## Bulk modulus and Debye temperature for a set of crystals that contain arsenic

This table gives the bulk modulus and Debye temperature of 14 crystals that contain arsenic, as obtained from SevenNet-0 calculations carried out in SevenNet 0.13.0. Unlike the other columns, the mean atomic mass does not come from the calculations but simply from the formula.

```
crystal     structure  bulk modulus (GPa)  mean atomic mass (u)  elastic Debye temperature (K)
Al3AsP2          P3m1                  83                 36.30                            424
Li3LaAsP         P3m1                  58                 44.27                            357
B6Sb5As          P3m1                 119                 62.38                            351
PbSbAsO6         P312                  95                 55.54                            348
GaAs        rock salt                  70                 72.32                            278
Ga6Sb2AsP3         Pm                  56                 69.14                            250
Y2Si3As4O3    P-42_1m                  57                 50.81                            248
NiAs2            Pa-3                 113                 69.51                            241
Ga3In3As5P         P1                  51                 79.93                            235
In2AsP            R3m                  50                 83.88                            232
Ag3AsO3           R3c                  65                 63.79                            221
LuAsS4       I4_1/amd                  41                 63.02                            221
AlIn2Sb2As       P3m1                  42                 95.84                            175
In4BiAs3        P-43m                  41                111.63                            158
```

Li3LaAsP and Y2Si3As4O3 have nearly the same bulk modulus (58 GPa and 57 GPa), but their Debye temperature differs clearly: 357 K for Li3LaAsP and 248 K for Y2Si3As4O3. Looking down the table, one sees that the Debye temperature mostly follows the bulk modulus: crystals with a higher bulk modulus usually have a higher Debye temperature. The trend does not hold for NiAs2 and Li3LaAsP. Although NiAs2 has the higher bulk modulus of the two (113 GPa against 58 GPa), its Debye temperature is lower than that of Li3LaAsP (241 K against 357 K). The tendency is broken again by Ag3AsO3 and Ga6Sb2AsP3. For Ag3AsO3 we find a higher bulk modulus than for Ga6Sb2AsP3, namely 65 GPa against 56 GPa, and yet a Debye temperature of 221 K, which is lower than the 250 K found for Ga6Sb2AsP3. If the table is split into the 4 crystals that contain indium and the others, the mean bulk modulus is 46 GPa for the first group and 76 GPa for the second.